The table gives calculated minimum direct gaps for 14 crystals of space group I4mm. The calculations were done in GPAW at the LDA level. The structures we used were relaxed beforehand with a different method, PBE. We did not need any calculation for the mean atomic mass, because it comes straight from the formula.

| crystal | minimum direct gap (eV) | mean atomic mass (u) |
|---|---|---|
| CaYAlO4 | 4.01 | 31.42 |
| SrYGaO4 | 3.94 | 44.32 |
| SrLaGaO4 | 3.47 | 51.46 |
| LaLuMgO4 | 2.94 | 57.45 |
| SrMgTi2O6 | 2.46 | 30.37 |
| SrTi2PbO6 | 2.01 | 48.65 |
| SrCaTi2O6 | 1.96 | 31.94 |
| BaSrTi2O6 | 1.76 | 41.67 |
| ScBiTeO2 | 1.41 | 82.71 |
| YBiTeO2 | 1.24 | 91.50 |
| ScAlInN3 | 0.93 | 38.13 |
| ScAlGaN3 | 0.74 | 30.61 |
| YScInN3 | 0.61 | 48.45 |
| YScAlN3 | 0.50 | 33.81 |

Knowing the mean atomic mass of a crystal in this table does not tell us much about its minimum direct gap. The 10 crystals that contain oxygen have a mean minimum direct gap of 2.52 eV, compared with 0.70 eV for the others.

It is worth remembering that some of these crystals exist only on paper, and calculations of this kind do not show which ones can be made.